# A table of computed band gap, volume per atom and minimum optical phonon frequency for crystals that contain barium

We calculated the band gap, volume per atom and minimum optical phonon frequency of 9 crystals that contain barium with HISS. The runs were done in the unnamed code. The table below collects the results.

| crystal | band gap (eV) | volume per atom (Å³) | min. optical phonon at Γ (cm⁻¹) |
|---|---|---|---|
| BaSrHf2O6 (Imm2) | 6.33 | 14.020 | 21.6 |
| CsBaBr3 (Pnma) | 6.05 | 41.844 | 16.5 |
| BaSrZr2O6 (Imm2) | 5.87 | 14.177 | 10.6 |
| BaO (P6_3/mmc) | 4.08 | 24.525 | 83.0 |
| BaSrPb2O6 (Imm2) | 1.33 | 14.741 | -47.1 |
| BaMgSi3 (I-4m2) | 0.00 | 22.150 | 119.2 |
| BaMgAl3 (I-4m2) | 0.00 | 24.981 | 112.8 |
| BaMgGa3 (I-4m2) | 0.00 | 23.616 | 85.5 |
| BaGe2 (CdI2 type) | 0.00 | 27.515 | 102.7 |

We observe an inverse trend between the minimum optical phonon frequency and the band gap. Exceptions may occur. An exception appears for BaSrHf2O6 and BaSrPb2O6. Their minimum optical phonon frequencies are 21.6 cm⁻¹ and -47.1 cm⁻¹, so the minimum optical phonon frequency of BaSrHf2O6 is higher. Their band gaps are 6.33 eV and 1.33 eV, so the band gap of BaSrHf2O6 is larger. BaMgSi3 has the highest minimum optical phonon frequency in the table, at 119.2 cm⁻¹. BaSrPb2O6 has the lowest, at -47.1 cm⁻¹. The phonon frequencies are tabulated below. A negative value represents an imaginary mode. Such a mode means the structure is not stable in this form. Such calculations leave open whether each of these crystals can be made. Some are so far known only on paper.